**Results for crystals of three elements: band gaps**

For 7 crystals of three elements, the band gaps were calculated with HSE12s using VASP. The results are collected in the following table. The atomic positions and cell parameters were fixed at the result of a preceding relaxation with r2SCAN+rVV10. The mean atomic mass requires no calculation of the crystal, as it is fixed by the chemical formula.

```
crystal    structure  band gap (eV)  mean atomic mass (u)
B2PN            Amm2           0.86                  16.7
Ga2PN           Amm2           0.92                  46.1
InBN2          P-6m2           0.00                  38.4
Al2PN           Amm2           0.96                  24.7
GaBN2          P-6m2           2.73                  27.1
Ge4TeSe3      P2_1/m           1.08                  81.9
Ga2Ge2Te5      P-3m1           0.00                 102.5
```

The band gap does not follow a monotonic course in the series B2PN 0.86 eV, Al2PN 0.96 eV, Ga2PN 0.92 eV, even though only one element varies, down a group of the periodic table. The band gap and the mean atomic mass do not appear to be related in any systematic way here.